Results for point defects in crystals that contain indium: distance to the site's neighbours and change in volume per atom

In the table, calculated values of the distance to the site's neighbours and change in volume per atom are given for 13 point defects in crystals that contain indium. The calculations were performed with the unnamed plane-wave code at the r2SCAN level.

```json
[
  {"crystal": "InAg2BiS4", "crystal structure": "Pmn2_1", "defect": "12.5% Cl", "mean distance to neighbours (Å)": 2.86, "change in volume (%)": 2.470},
  {"crystal": "AlGaIn2P4", "crystal structure": "Pm", "defect": "12.5% Si", "mean distance to neighbours (Å)": 2.50, "change in volume (%)": 1.258},
  {"crystal": "Al5In2As4P3", "crystal structure": "R3m", "defect": "Sb-doped, cell of 42 atoms", "mean distance to neighbours (Å)": 2.66, "change in volume (%)": 1.235},
  {"crystal": "AlGaIn2Sb4", "crystal structure": "Cm", "defect": "Hg-doped, cell of 32 atoms", "mean distance to neighbours (Å)": 2.79, "change in volume (%)": 0.870},
  {"crystal": "Sc2GaIn2N5", "crystal structure": "Cm", "defect": "O-doped, cell of 30 atoms", "mean distance to neighbours (Å)": 2.33, "change in volume (%)": 0.847},
  {"crystal": "Al3GaInAs5", "crystal structure": "R3m", "defect": "Sn-doped, cell of 40 atoms", "mean distance to neighbours (Å)": 2.63, "change in volume (%)": 0.537},
  {"crystal": "InRh", "crystal structure": "CsCl type", "defect": "Sn-doped, cell of 32 atoms", "mean distance to neighbours (Å)": 2.74, "change in volume (%)": 0.125},
  {"crystal": "In5Sb4P", "crystal structure": "R3m", "defect": "Sn-doped, cell of 30 atoms", "mean distance to neighbours (Å)": 2.78, "change in volume (%)": -0.052},
  {"crystal": "In2AsP", "crystal structure": "P-4m2", "defect": "Si-doped, cell of 32 atoms", "mean distance to neighbours (Å)": 2.56, "change in volume (%)": -0.199},
  {"crystal": "Sc6InCd", "crystal structure": "P-6m2", "defect": "Zr-doped, cell of 24 atoms", "mean distance to neighbours (Å)": 3.18, "change in volume (%)": -0.273},
  {"crystal": "InSb", "crystal structure": "Cmcm", "defect": "16.7% Ga", "mean distance to neighbours (Å)": 3.22, "change in volume (%)": -2.243},
  {"crystal": "InP", "crystal structure": "zinc blende", "defect": "Ni-doped, cell of 32 atoms", "mean distance to neighbours (Å)": 2.29, "change in volume (%)": -2.429},
  {"crystal": "InAs", "crystal structure": "zinc blende", "defect": "B-doped, cell of 32 atoms", "mean distance to neighbours (Å)": 2.17, "change in volume (%)": -4.186}
]
```

From the values obtained, no clear connection between the distance to the site's neighbours and the change in volume per atom is found. Although O-doped Sc2GaIn2N5 and Ni-doped InP have almost equal distances to the site's neighbours (2.33 Å and 2.29 Å), a clear difference in the change in volume per atom is found, with 0.847 % against -2.429 %.

The change in volume per atom ranges from -4.186 % for B-doped InAs to 2.470 % for InAg2BiS4 with 12.5% Cl. Averaged over the 4 crystals that contain aluminium, the change in volume per atom is 0.975 %. For the remaining crystals, the average is -0.660 %.